For 12 sheets that contain selenium, the energy above the bulk and band gap were calculated with rVV10 using Quantum ESPRESSO, and the results are collected below.

| crystal | form | energy above the bulk (J/m²) | band gap (eV) |
|---|---|---|---|
| WTeSe | single layer | 0.50 | 1.3 |
| Pt4SeS3O4 | single layer | 0.86 | 1.1 |
| WSe2 | 4 layers | 0.49 | 1.0 |
| Sc2TeSe2 | 2 layers | 0.34 | 1.0 |
| GeSe | 4 layers | 0.50 | 1.0 |
| MoSe2 | 3 layers | 0.49 | 0.9 |
| Cd2AsPSe6 | 2 layers | 0.38 | 0.8 |
| PbAs2Te2Se2 | single layer | 0.45 | 0.6 |
| SnSb2Te2Se2 | single layer | 0.51 | 0.2 |
| TiSnSe4 | 4 layers | 0.47 | 0.0 |
| CdGeSe3 | 3 layers | 0.61 | 0.0 |
| ZrHfTe2Se2 | 2 layers | 0.42 | 0.0 |

The highest energy above the bulk belongs to Pt4SeS3O4, and the lowest to Sc2TeSe2. The energy above the bulk and the band gap vary largely independently of each other across the table.